Calculated values of surface energy and mean nearest-neighbour distance follow for 7 films with (001) faces. Method: PBEsol. Program: GPAW 26.7.0.

| crystal | crystal structure | film | surface energy (J/m²) | mean nearest-neighbour distance (Å) |
|---|---|---|---|---|
| IrW(001) | Pmma | 19.2 Å | 2.9 | 2.7004 |
| TiSi2(001) | Fddd | 10.6 Å | 2.1 | 2.5179 |
| CoNi2Si6(001) | Immm | 11.4 Å | 1.6 | 2.3000 |
| ZrN(001) | rock salt | 6.8 Å | 1.6 | 2.2086 |
| Si2C(001) | Fd-3m | 4.0 Å | 0.9 | 1.9818 |
| CoF2(001) | rutile | 6.4 Å | 0.7 | 1.9187 |
| ZrGeO4(001) | I4_1/a | 7.9 Å | 1.1 | 1.8442 |

Of the crystals listed, IrW(001) has the highest surface energy (2.9 J/m²). The lowest belongs to CoF2(001) (0.7 J/m²). A larger mean nearest-neighbour distance tends to go with a higher surface energy, though not in every case. Si2C(001) and ZrGeO4(001) are an exception. The mean nearest-neighbour distance of Si2C(001), 1.9818 Å, exceeds that of ZrGeO4(001), 1.8442 Å, yet the surface energy of Si2C(001) is lower: 0.9 J/m² against 1.1 J/m².